Crystals of space group P-3m1 that contain silicon compared by basal-plane Drude plasma energy and product of resistivity and mean free path

This table gives calculated values of the basal-plane Drude plasma energy and product of resistivity and mean free path for 10 crystals of space group P-3m1 that contain silicon, obtained with PBEsol in the unnamed code.

```
crystal   basal-plane Drude plasma energy (eV)  resistivity × mean free path (×10⁻¹⁶ Ω m²)
SrAl2Si2                                 2.341                                        58.0
Hf2TiSi3                                 2.341                                        41.3
SrSi2Sn2                                 4.676                                        25.6
YAl2Si2                                  5.604                                        17.2
SrCd2Si2                                 4.511                                        14.4
AlCo2Si2                                 4.783                                        14.0
Ir3Si2                                   6.658                                        12.9
SrMg2Si2                                 4.347                                        12.6
LaSi2Ge2                                 5.765                                        11.5
Pt3Si2                                   7.667                                         8.9
```

The product of resistivity and mean free path is largest for SrAl2Si2 (58.0 ×10⁻¹⁶ Ω m²) and smallest for Pt3Si2 (8.9 ×10⁻¹⁶ Ω m²). As a rule, a larger product of resistivity and mean free path goes with a lower basal-plane Drude plasma energy, though not in every case. YAl2Si2 and SrMg2Si2 run against this tendency. Although the product of resistivity and mean free path of YAl2Si2 is larger, 17.2 ×10⁻¹⁶ Ω m² as against 12.6 ×10⁻¹⁶ Ω m², its basal-plane Drude plasma energy (5.604 eV) is higher than that of SrMg2Si2 (4.347 eV).